A table of band gap, surface energy and work function for films with (110) faces that contain phosphorus

This table summarizes band gap, surface energy and work function of 8 films with (110) faces that contain phosphorus, as computed at the PBE level with GPAW.

| crystal | crystal structure | film | band gap (eV) | surface energy (J/m²) | work function (eV) |
|---|---|---|---|---|---|
| Li2GaPTe(110) | P4/mmm | 10.2 Å | 0.000 | 0.293 | 4.516 |
| Sr2SnBiP2(110) | P4mm | 6.3 Å | 0.000 | 0.335 | 3.759 |
| InP(110) | rock salt | 3.9 Å | 0.000 | 0.446 | 4.656 |
| CuSnP2(110) | I-42d | 3.9 Å | 0.000 | 0.634 | 5.221 |
| MoAsP(110) | Cmc2_1 | 12.4 Å | 0.000 | 1.612 | 4.924 |
| LaB5P(110) | P4mm | 5.9 Å | 0.000 | 1.936 | 4.092 |
| BP(110) | zinc blende | 4.8 Å | 0.000 | 1.979 | 5.853 |
| NbP(110) | I4_1md | 7.1 Å | 0.000 | 2.186 | 3.954 |

The tabulated values show no consistent link between work function and surface energy. Across the set, surface energy spans 0.293 J/m² (Li2GaPTe(110)) to 2.186 J/m² (NbP(110)).